## Table of mean nearest-neighbour distance and surface energy for films that contain zinc

Values of mean nearest-neighbour distance and surface energy for 6 films that contain zinc. They were calculated in the unnamed plane-wave code with r2SCAN+D4.

\begin{tabular}{lrrrr}
\hline
crystal & crystal structure & film & mean nearest-neighbour distance (Å) & surface energy (J/m²) \\
\hline
MgZn4O5(100) & C2/m & 17.4 Å & 2.03 & 2.5 \\
ZnTe(110) & zinc blende & 13.1 Å & 2.60 & 0.4 \\
Mg2Zn3Te5(010) & R3m & 8.7 Å & 2.64 & 0.4 \\
Mg3ZnO4(110) & P4/mmm & 4.2 Å & 2.09 & 1.1 \\
SrZnO2(010) & Pnma & 8.3 Å & 2.02 & 1.6 \\
ZnSb2(001) & Pa-3 & 6.6 Å & 2.74 & 0.3 \\
\hline
\end{tabular}

The surface energy mostly runs against the mean nearest-neighbour distance. A larger mean nearest-neighbour distance tends to mean a lower surface energy. MgZn4O5(100) goes against this: its mean nearest-neighbour distance is larger than that of SrZnO2(010) (2.03 Å against 2.02 Å), yet its surface energy is higher (2.5 J/m² against 1.6 J/m²). MgZn4O5(100) and SrZnO2(010) have nearly the same mean nearest-neighbour distance, 2.03 Å and 2.02 Å. Their surface energy differs clearly: 2.5 J/m² for MgZn4O5(100), 1.6 J/m² for SrZnO2(010). Mean nearest-neighbour distance ranges from 2.02 Å for SrZnO2(010) to 2.74 Å for ZnSb2(001).